For this part of the work we calculated the mean nearest-neighbour distance and ionisation energy of 19 films with (11-20) faces that contain nitrogen, using PBEsol as implemented in Quantum ESPRESSO, and the results are collected in the table below.

| crystal | crystal structure | film | mean nearest-neighbour distance (Å) | ionisation energy (eV) |
|---|---|---|---|---|
| Sc2Al5In3N10(11-20) | – | 8 Å, Sc at the surface | 1.918 | 4.336 |
| BaSrNF(11-20) | R3m | 5.8 Å | 2.434 | 2.237 |
| Ga2PN(11-20) | R3m | 7.0 Å | 2.010 | 5.317 |
| In2AsN(11-20) | P3m1 | 5.8 Å | 2.237 | 4.973 |
| In4AsP2N(11-20) | R3m | 10.1 Å | 2.388 | 5.091 |
| GaAl3N4(11-20) | P3m1 | 4.7 Å | 1.835 | 5.467 |
| AlGaAsN(11-20) | P3m1 | 7.0 Å | 2.013 | 4.915 |
| ScInN2(11-20) | R-3m | 9.8 Å | 2.151 | 4.265 |
| BaHfN2(11-20) | R3m | 3.6 Å | 2.237 | 3.258 |
| Sc3AlN4(11-20) | R-3m | 7.8 Å | 2.067 | 3.385 |
| YAlN2(11-20) | P3m1 | 3.4 Å | 1.913 | 3.789 |
| ScTaN2(11-20) | P6_3/mmc | 6.1 Å | 2.062 | 3.534 |
| InN(11-20) | wurtzite | 8.8 Å | 2.110 | 5.388 |
| ScAlN2(11-20) | R-3m | 6.0 Å | 1.969 | 4.041 |
| AlIn3N4(11-20) | P3m1 | 3.4 Å | 1.948 | 5.588 |
| GaInN2(11-20) | P3m1 | 8.4 Å | 1.958 | 5.440 |
| BN(11-20) | wurtzite | 8.9 Å | 1.507 | 6.678 |
| AlN(11-20) | wurtzite | 9.3 Å | 1.845 | 5.920 |
| Al3B5As2N10(11-20) | – | 7 Å, As at the surface | 1.612 | 5.609 |

On the whole, crystals with a larger mean nearest-neighbour distance tend to have a lower ionisation energy, although the trend is not without exceptions. This tendency does not hold everywhere. InN(11-20) has a larger mean nearest-neighbour distance than YAlN2(11-20) (2.110 Å against 1.913 Å), yet its ionisation energy of 5.388 eV is higher than the 3.789 eV of YAlN2(11-20). The comparison of In4AsP2N(11-20) with ScTaN2(11-20) also runs against the trend, since In4AsP2N(11-20) reaches a larger mean nearest-neighbour distance (2.388 Å versus 2.062 Å) but its ionisation energy (5.091 eV) is higher than that of ScTaN2(11-20) (3.534 eV). The ionisation energy of YAlN2(11-20) and of AlIn3N4(11-20) differs clearly (3.789 eV and 5.588 eV) even though their mean nearest-neighbour distance is nearly identical (1.913 Å and 1.948 Å). The mean ionisation energy of the 5 crystals that contain scandium is 3.912 eV. The crystals that remain have a mean ionisation energy of 4.976 eV. Among these crystals, BN(11-20) has the highest ionisation energy, at 6.678 eV, while BaSrNF(11-20) has the lowest, at 2.237 eV.